# Change in volume per atom and maximum gap near the Fermi level of point defects in crystals that contain indium

Each row gives one of 6 point defects in crystals that contain indium. The columns hold the change in volume per atom and maximum gap near the Fermi level, as calculated with r2SCAN+rVV10 in VASP.

```
crystal	crystal structure	defect	change in volume (%)	max. gap near the Fermi level (eV)
In2SeS	P-6m2	25% Hg	-1.11	0.293
InBr	Cmcm	S-doped, cell of 24 atoms	-5.12	0.478
YSc2InN4	R3m	12.5% Mg, −2.4% biaxial strain in the (0001) plane	-0.08	1.016
In3AgP2Te2	P-4m2	25% Ge	1.06	0.420
AlInSbP	R3m	14.3% Be	-2.11	0.559
InSe	R3m	Ni-doped, cell of 28 atoms	-4.76	0.724
```

In this set, the change in volume per atom does not follow the maximum gap near the Fermi level in any clear way.